## Calculated density of states near the Fermi level, density and volume per atom for crystals that contain silicon

Below are the density of states near the Fermi level, density and volume per atom of 17 crystals that contain silicon, all computed with PBEsol using VASP.

```
crystal            DOS within 0.2 eV of the Fermi level (states/eV per atom)  density (g/cm³)  volume per atom (Å³)
LaNi2Si (R-3m)                                                         0.712            6.976                16.923
Mn2CrSi (Heusler)                                                      0.856            7.443                10.595
PdRu5SiGe2 (Amm2)                                                      0.841           10.374                13.963
LaSiGe (P6_3/mmc)                                                      0.711            6.000                22.105
PdIrSiGe (Pm)                                                          0.200           11.071                14.975
OsSi (CsCl type)                                                       0.138           14.291                12.684
Ir4SiGe3 (Pm)                                                          0.529           13.957                15.092
PtSi (CsCl type)                                                       0.327           13.118                14.125
Ir2Si (P6_3/mmc)                                                       0.479           16.879                13.528
Ta2Si3C5 (I-4m2)                                                       0.421            7.089                11.857
ZrHfSi2Ge2 (C2)                                                        0.312            7.812                16.691
CoRuSi2Sb2 (R3m)                                                       0.315            7.429                17.126
TiNbSi2 (Pmm2)                                                         0.584            5.513                14.830
Si2Ge2SnC (Imm2)                                                       0.244            4.835                19.014
Ti2CoPtSi4 (Pm)                                                        0.551            6.881                13.938
TiTa2SiC2 (P-3m1)                                                      0.599           10.248                12.474
HfSi4Ge4C (R3m)                                                        0.509            5.248                18.775
```

No clear trend connects density with density of states near the Fermi level in this table. The density of states near the Fermi level ranges from 0.138 states/eV per atom for OsSi to 0.856 states/eV per atom for Mn2CrSi. Compare LaNi2Si and Ta2Si3C5: nearly equal density (6.976 g/cm³, 7.089 g/cm³), clearly different density of states near the Fermi level (0.712 states/eV per atom, 0.421 states/eV per atom).